Selected crystals of space group P3m1: calculated band gaps

The table lists the band gaps of 16 crystals of space group P3m1, calculated with WC in ABINIT 10.8.3. Structures: relaxed with PBE prior to these calculations. Mean atomic mass: computed from the formula, independent of the calculations.

| crystal | mean atomic mass (u) | band gap (eV) |
|---|---|---|
| Ti2NbMoN4 | 43 | 0.00 |
| GeSn2Te2Se | 107 | 0.36 |
| AlInAs2 | 73 | 0.26 |
| Si3Ge2Sn | 58 | 0.00 |
| CaZnO2 | 34 | 1.49 |
| HfSiC2 | 58 | 1.03 |
| Ga3SbAs2 | 80 | 0.00 |
| CaTiSeO2 | 40 | 0.62 |
| Ge2SnPb3 | 148 | 0.00 |
| NaCu4SO3 | 40 | 0.00 |
| MgZnO2 | 30 | 1.62 |
| TiSiC2 | 25 | 1.12 |
| CaTiSO2 | 30 | 1.30 |
| Si4SnC5 | 29 | 0.58 |
| Al4In2Sb4AsP | 78 | 0.00 |
| Al4B2Sb4AsP | 60 | 0.00 |

Mean band gap: 1.14 eV for the 3 crystals that contain calcium, 0.38 eV for the rest. The table shows a broad inverse relation between mean atomic mass and band gap: a higher mean atomic mass usually accompanies a smaller band gap. Counter to this, GeSn2Te2Se combines a higher mean atomic mass than Ti2NbMoN4 (107 u against 43 u) with a larger band gap (0.36 eV against 0.00 eV).

Calculated with WC, a band gap is usually smaller than the measured one. Calculations of this kind do not show whether all of these crystals can be made. Some of them exist only on paper.